## Crystals of two elements: density and Young's modulus

We calculated the density and Young's modulus of 8 crystals of two elements. The method was SevenNet-0, and the program was SevenNet.

| crystal | density (g/cm³) | Young's modulus (GPa) |
|---|---|---|
| SiO2 (Pna2_1) | 2.13 | 64.3 |
| TiO2 (Pa-3) | 4.57 | 260.6 |
| CdS (zinc blende) | 4.57 | 30.1 |
| InSb (zinc blende) | 5.38 | 34.3 |
| RuO2 (Pa-3) | 7.52 | 224.7 |
| GaFe3 (Cu3Au type) | 8.05 | 159.5 |
| InBi2 (P6/mmm) | 9.41 | 10.1 |
| CoPt7 (Fm-3m) | 19.36 | 138.3 |

- Knowing the Young's modulus of a crystal in this table does not help predict its density.
- The Young's modulus of TiO2 is the highest in this set, at 260.6 GPa. At the other end, InBi2 has a Young's modulus of 10.1 GPa.
- Splitting the table helps here. The 3 crystals that contain oxygen average 183.2 GPa in Young's modulus, and the rest average 74.5 GPa.